Crystals of three elements: shear modulus and longitudinal speed of sound

The following table presents calculated values of the shear modulus and longitudinal speed of sound for 11 crystals of three elements. The calculations were performed in MACE with MACE-MPA-0. Whereas the other quantities were calculated, the mean atomic mass is fixed by the chemical formula.

| crystal | structure | shear modulus (GPa) | mean atomic mass (u) | longitudinal speed of sound (km/s) |
|---|---|---|---|---|
| Cs5Sr2As3 | I4/mmm | 11.01 | 106.46 | 2.771 |
| NiPtSi | I-4m2 | 50.81 | 93.95 | 4.671 |
| FeCo2Pd3 | Pmm2 | 68.44 | 82.16 | 5.136 |
| Hf2AlSi2 | Immm | 86.86 | 88.03 | 5.421 |
| TiCo2W | P4/mmm | 84.48 | 87.39 | 5.470 |
| Si5Ge3C2 | Cm | 35.80 | 38.23 | 5.964 |
| Hf3VN4 | Pm-3m | 132.15 | 80.31 | 6.094 |
| Ta6WC7 | C2/m | 199.56 | 96.69 | 6.716 |
| HfNbC2 | Fd-3m | 193.35 | 73.85 | 7.393 |
| Zr2NbAl9 | C2/m | 98.55 | 43.18 | 7.674 |
| NbMo7N8 | P3m1 | 150.96 | 54.79 | 7.943 |

The highest shear modulus in the table belongs to Ta6WC7, at 199.56 GPa, while the lowest is that of Cs5Sr2As3, at 11.01 GPa. The longitudinal speed of sound and the shear modulus tend to increase together: crystals with a higher longitudinal speed of sound mostly show a higher shear modulus. Compared with FeCo2Pd3, Si5Ge3C2 has the higher longitudinal speed of sound (5.964 km/s against 5.136 km/s) and nevertheless the lower shear modulus (35.80 GPa against 68.44 GPa), contrary to the tendency. A mean shear modulus of 147.62 GPa is found for the 3 crystals that contain niobium, compared with 83.64 GPa for the rest of the table.